# Crystals that contain strontium compared by formation energy, volume per atom and band gap

The table lists the formation energy, volume per atom and band gap of 11 crystals that contain strontium, which we calculate with MS-B86bl in VASP.

```
crystal    structure  formation energy (eV/atom)  volume per atom (Å³)  band gap (eV)
Sr3SeS2        P-3m1                       -2.15                 29.63          2.819
SrS3            Aea2                       -1.02                 26.82          1.672
SrAuAs      P6_3/mmc                       -0.98                 25.23          0.000
BaSrO2        P4/mmm                       -2.51                 19.89          2.623
SrCaO2        P4/mmm                       -2.69                 16.22          3.769
SrMgO2        P4/mmm                       -2.26                 14.43          2.184
SrZrO3        I4/mcm                       -3.22                 14.25          3.918
Sr2ZrHfO6       I4/m                       -3.25                 14.06          4.078
SrHfO3        I4/mcm                       -3.29                 13.87          4.295
SrTiO3           R-3                       -2.98                 13.66          3.905
SrCaTi2O6         R3                       -3.01                 13.05          3.883
```

The data show a broad trend in which the formation energy is higher where the volume per atom is larger. The tendency does not hold for Sr3SeS2 and SrAuAs. With a volume per atom of 29.63 Å³, Sr3SeS2 exceeds SrAuAs (25.23 Å³) in this respect, but its formation energy of -2.15 eV/atom is lower than that of SrAuAs, which is -0.98 eV/atom. With 29.63 Å³, Sr3SeS2 tops the table in volume per atom, and SrCaTi2O6 comes last with 13.05 Å³.